Computed elastic constant C33, elastic constant C44 and formation energy for crystals of four elements

Listed below are the elastic constant C33, elastic constant C44 and formation energy of 11 crystals of four elements. All values were calculated with PBEsol in VASP 6.6.1.

```
crystal     structure  C33 (GPa)  C44 (GPa)  formation energy (eV/atom)
TiAlCoAg         P4mm      181.9       83.1                     -0.3123
SiGePb6O2      P4/mmm      113.3       15.0                     -0.1409
SrCdSnH2         P3m1       46.9       30.2                     -0.3403
AlGa2InO6       P-3m1      309.4       98.8                     -2.0827
Rb2AlInSe4      I-42m       78.0       10.8                     -0.9860
TaNb2Ru2W        P4mm      392.7       86.0                     -0.2003
Zn3Be2Se4S      I-4m2      108.6       46.4                     -0.7267
Al2GaAs2N       I-4m2      108.2       57.8                     -0.4581
BaSrCdAs2        P3m1       52.1       23.2                     -0.8094
GaHgSbS           R3m      106.0       21.3                     -0.2097
Sc2AlBiO6          R3      217.4       77.1                     -2.8233
```

- Among these crystals, TaNb2Ru2W has the highest elastic constant C33, at 392.7 GPa, and SrCdSnH2 the lowest elastic constant C33, at 46.9 GPa.
- The crystals with a higher elastic constant C33 mostly also have a higher elastic constant C44.
- Compared with SrCdSnH2, SiGePb6O2 has the higher elastic constant C33 (113.3 GPa against 46.9 GPa), yet its elastic constant C44 is lower, at 15.0 GPa against 30.2 GPa.